We calculated the volume per atom and formation energy for 9 crystals that contain silicon and collected the results in the table below. The method was PET-MAD-S 1.6, and the program was UPET.

| crystal | volume per atom (Å³) | formation energy (eV/atom) |
|---|---|---|
| Pt2SiGe (P2_1/m) | 15.8 | −0.58 |
| ZrHfTi2Si8 (Amm2) | 15.3 | −0.57 |
| Si7Ge9 (Pm) | 21.6 | 0.01 |
| SiGe3 (P-6m2) | 22.2 | 0.02 |
| ZnSiSb2 (P3m1) | 27.8 | 0.04 |
| Si2Ge3Pb (Imm2) | 24.3 | 0.12 |
| SiC2N4 (I-42d) | 6.9 | 0.19 |
| SiC7 (P3m1) | 6.8 | 0.34 |
| SnGeSiC (R3m) | 18.5 | 0.35 |

Looking down the formation energy column, we found the largest value for SnGeSiC (0.35 eV/atom) and the smallest for Pt2SiGe (−0.58 eV/atom). In this set of crystals, the formation energy told us little about the volume per atom. We saw no clear pattern between them. Among the crystals, 3 contain carbon. Their mean formation energy was 0.29 eV/atom, while the others had a mean formation energy of −0.16 eV/atom.